Crystals of space group P-6m2 and their calculated net spin moments per atom

For 6 crystals of space group P-6m2, the net spin moments per atom given below were obtained from revPBE calculations performed with GPAW 26.7.0. All structures used here were relaxed beforehand with PBE+D3(BJ). The mean atomic mass was obtained from the formula and not from the calculations.

```
crystal    mean atomic mass (u)  net moment per atom (μB)
VReSe4                     92.2                      0.06
VWSe2S2                    76.1                      0.12
VReSe2S2                   76.5                      0.11
TiReSe4                    91.7                      0.00
NbReMo2S8                  60.6                      0.03
ReMo2SnS8                  62.8                      0.03
```

Within this set, the mean atomic mass does not vary in any consistent way with the net spin moment per atom. Those 3 crystals that contain vanadium show a mean net spin moment per atom of 0.10 μB, whereas the others show 0.02 μB.